This table gathers calculated values of longitudinal speed of sound, maximum zone-centre phonon frequency without LO shift, elastic constant C13 and elastic constant C44 for 11 crystals that contain manganese. The calculations used PET-OMat-S and were run in UPET 0.3.1.

```
crystal     structure  longitudinal speed of sound (km/s)  max. phonon at Γ, no LO shift (cm⁻¹)  C13 (GPa)  C44 (GPa)
Mn2Co5Pt       P4/mmm                               5.374                                 259.5        102      159.0
MnNi2          I4/mmm                               5.112                                 261.2        121       96.7
MnPt4          I4/mmm                               3.692                                 245.2        133       80.0
Mn2ZnCd        P4/mmm                               4.200                                 213.8         72       70.5
Mn3Pd           P-6m2                               3.894                                 258.4        -22       69.9
Mn4In5Ni       P4/mmm                               3.750                                 198.9         55       50.2
YMnC           P4/nmm                               5.521                                 527.2         52       42.8
Na2MgMn3O8       R-3m                               6.795                                 638.7         68       34.9
MnCd2          P4/mmm                               3.318                                 205.7         36       29.3
SrMnPb2        I4/mmm                               2.439                                 170.3         19       11.6
MnCuTe2        P4/mmm                               3.406                                 158.6         29        9.4
```

The elastic constant C44 ranges from 9.4 GPa for MnCuTe2 to 159.0 GPa for Mn2Co5Pt. Crystals with a higher elastic constant C44 tend to have a higher elastic constant C13 as well. Compare Mn3Pd and Na2MgMn3O8: the elastic constant C44 is higher for Mn3Pd (69.9 GPa against 34.9 GPa), while the elastic constant C13 of Mn3Pd is lower (-22 GPa against 68 GPa). Mn2Co5Pt and MnPt4 do not follow the tendency either, since Mn2Co5Pt has the higher elastic constant C44 (159.0 GPa vs. 80.0 GPa) while its elastic constant C13 is lower than that of MnPt4 (102 GPa vs. 133 GPa). Mn2ZnCd and Mn3Pd are close in elastic constant C44 (70.5 GPa, 69.9 GPa) yet far apart in elastic constant C13 (72 GPa, -22 GPa).